## Ionisation energy, minimum direct gap and electron affinity across sheets that contain selenium

For 9 sheets that contain selenium I calculated the ionisation energy, minimum direct gap and electron affinity with HSE06@PBE, using GPAW 26.7.0, and collected the results below. The geometries used here were relaxed with PBE+D3(BJ) first.

```
crystal                             form  ionisation energy (eV)  minimum direct gap (eV)  electron affinity (eV)
SrSbSe3                     single layer                    6.51                     2.36                     4.4
Bi2Se3                          2 layers                    5.77                     0.88                     4.9
Bi4TeSe5                        2 layers                    5.74                     0.91                     4.9
PtSe2               parallel, Se over Se                    5.68                     1.53                     4.3
As2Se3                          3 layers                    5.46                     1.81                     3.8
Sb2Se3                          2 layers                    5.23                     1.33                     4.0
AlAuSe2                         2 layers                    5.22                     1.21                     4.0
WSe2       turned 180°, Se over a hollow                    5.15                     2.30                     3.3
SbAsTe2Se                   single layer                    4.96                     1.19                     3.9
```

There is a rough trend. A larger electron affinity usually comes with a higher ionisation energy. This does not hold for AlAuSe2 and As2Se3, though: the electron affinity of AlAuSe2 is larger (4.0 eV compared with 3.8 eV), yet its ionisation energy is lower than that of As2Se3 (5.22 eV compared with 5.46 eV).